Calculated degree of spin polarisation near the Fermi level and net spin moment per atom of crystals of three elements

Here are 13 crystals of three elements, each with its degree of spin polarisation near the Fermi level and net spin moment per atom as calculated using r2SCAN in GPAW. The crystal structures had already been relaxed with PBE before these calculations were made.

| crystal | structure | degree of spin polarisation (%) | net moment per atom (μB) |
|---|---|---|---|
| Li2VTe2 | P-4m2 | 100.0 | 0.6 |
| TaVO4 | Cmmm | 99.9 | 0.3 |
| Fe3RhN | Pm-3m | 76.9 | 1.9 |
| Mn3SnC | Pm-3m | 50.9 | 1.7 |
| FeCoB2 | Pmn2_1 | 50.4 | 0.3 |
| AlFe3C | Pm-3m | 45.6 | 1.1 |
| NiCuIr2 | P-6m2 | 41.3 | 0.6 |
| Mn3GaN | Pm-3m | 37.0 | 1.7 |
| CoNiGe | P3m1 | 21.4 | 0.4 |
| MnFeCo2 | Cmm2 | 15.9 | 2.3 |
| BaV2C2 | P4mm | 13.1 | 0.2 |
| Mn3ZnC | Pm-3m | 3.0 | 1.9 |
| MnGaCo2 | Heusler | 0.7 | 1.1 |

- No crystal in the table has a net spin moment per atom above that of MnFeCo2, which comes to 2.3 μB, and none falls below that of BaV2C2, at 0.2 μB.
- Plotting the net spin moment per atom against the degree of spin polarisation near the Fermi level for these crystals would give a scatter with no clear trend.
- The degree of spin polarisation near the Fermi level of Mn3SnC (50.9 %) is close to that of FeCoB2 (50.4 %), but the net spin moment per atom is not: 1.7 μB for Mn3SnC, 0.3 μB for FeCoB2.
- A mean net spin moment per atom of 1.7 μB for the 5 crystals that contain manganese compares with 0.7 μB for all the others.